Calculated mean nearest-neighbour distance, work function and density of states near the Fermi level of single layers

I run revPBE calculations in SIESTA for 6 single layers, and the table shows the resulting mean nearest-neighbour distance, work function and density of states near the Fermi level.

| crystal | mean nearest-neighbour distance (Å) | work function (eV) | DOS within 0.2 eV of the Fermi level (states/eV per atom) |
|---|---|---|---|
| ZrSnTe4 | 2.9563 | 5.2 | 0.4 |
| TaO2 | 2.0931 | 6.8 | 0.9 |
| CoS2 | 2.2754 | 5.9 | 1.1 |
| CoSe2 | 2.4257 | 5.3 | 1.1 |
| CoTe2 | 2.6044 | 4.8 | 0.8 |
| ZrSnSe4 | 2.7501 | 5.8 | 0.2 |

The work function is largest for TaO2, at 6.8 eV, and smallest for CoTe2, at 4.8 eV. I see a tendency for the work function to be smaller in crystals whose mean nearest-neighbour distance is larger. Compare ZrSnTe4 with CoTe2. The mean nearest-neighbour distance is 2.9563 Å for ZrSnTe4 and 2.6044 Å for CoTe2. The work function is 5.2 eV and 4.8 eV. So ZrSnTe4 has the larger mean nearest-neighbour distance and yet the larger work function.